# Films with (110) faces that contain zinc and their calculated band gap and surface energy

The table lists the band gap and surface energy of 12 films with (110) faces that contain zinc, calculated with PBEsol in Quantum ESPRESSO.

```
crystal       crystal structure    film  band gap (eV)  surface energy (J/m²)
ZnNi2Cu(110)            Heusler   4.0 Å            0.0                   1.91
LaZn2(110)                 Imma   9.8 Å            0.0                   1.19
Ti2ZnSi(110)               Pmmm   6.7 Å            0.0                   1.90
ZnSnSb2(110)              I-42d   6.7 Å            0.0                   0.55
ZnCdO2(110)              P4/mmm   6.8 Å            0.0                   0.53
Zr2ZnPt(110)               P4mm   4.7 Å            0.0                   1.56
ZnCdTe2(110)              I-42d   4.4 Å            2.2                   0.26
TiZn(110)             CsCl type  13.2 Å            0.0                   2.13
ZnNiSb(110)        half-Heusler   8.3 Å            0.0                   1.09
ZnTe(110)           zinc blende  17.3 Å            1.6                   0.34
MnZn(110)             CsCl type  10.4 Å            0.0                   1.88
ZnNi(110)                P4/mmm   9.4 Å            0.0                   1.95
```

Among the entries, the highest surface energy belongs to TiZn(110), at 2.13 J/m², and the lowest to ZnCdTe2(110), at 0.26 J/m². In most cases, the surface energy is lower where the band gap is larger.